For 9 crystals that contain gallium, the volume per atom, density and band gap were calculated with r2SCAN+SOC, using the unnamed code, and are summarised in the table.

```
crystal   structure  volume per atom (Å³)  density (g/cm³)  band gap (eV)
Sc3Ga5N8       P3m1                  12.5             4.94            2.5
GaAlN2         P3m1                  10.9             4.75            3.4
ScGa3N4       P-43m                  12.1             5.31            2.8
GaAlP2         P3m1                  20.4             3.22            1.8
Ga3SbN4        P3m1                  12.9             6.22            0.0
GaMo3         Pm-3n                  15.1             9.85            0.0
GaAuSnS4        I-4                  23.6             5.16            1.2
MgGa3Pt        I4mm                  17.6             8.07            0.0
GaIn3N4          Pm                  14.5             6.75            0.3
```

Crystals with a larger band gap tend to have a lower density, though not without exceptions. The tendency does not hold for ScGa3N4 compared with GaAlP2. With band gap values of 2.8 eV and 1.8 eV, their densities are 5.31 g/cm³ and 3.22 g/cm³, so the density of ScGa3N4 is higher.